Formation energy, effective hole mass and band gap of crystals that contain silver

The table summarizes the formation energy, effective hole mass and band gap computed for 6 crystals that contain silver, using the PBEsol method as implemented in GPAW 26.7.0. Unlike the other quantities, the mean atomic mass is fixed by the chemical formula and requires no calculation.

| crystal | structure | formation energy (eV/atom) | hole mass (mₑ) | mean atomic mass (u) | band gap (eV) |
|---|---|---|---|---|---|
| CuAgHgSiS4 | I-4 | −0.4028 | 0.295 | 66 | 0.403 |
| AlGaAg2Se4 | I-4 | −0.4877 | 0.216 | 79 | 0.646 |
| Li2AgSbBr6 | Fm-3m | −0.7926 | 0.276 | 72 | 0.536 |
| RbAgBr2 | P-3m1 | −1.0660 | 1.056 | 88 | 2.053 |
| Rb2AgSbCl6 | Fm-3m | −1.3054 | 0.348 | 61 | 1.066 |
| CsKScAgCl6 | P4/nmm | −1.8260 | 0.838 | 54 | 3.087 |

The upper end of the band gap range is occupied by CsKScAgCl6 (3.087 eV) and the lower end by CuAgHgSiS4 (0.403 eV). As a general tendency, crystals whose formation energy is higher have a smaller band gap. An exception is provided by AlGaAg2Se4 and Li2AgSbBr6: AlGaAg2Se4 has the higher formation energy (−0.4877 eV/atom against −0.7926 eV/atom), yet its band gap is larger (0.646 eV against 0.536 eV). Band gaps obtained with PBEsol are usually smaller than measured ones.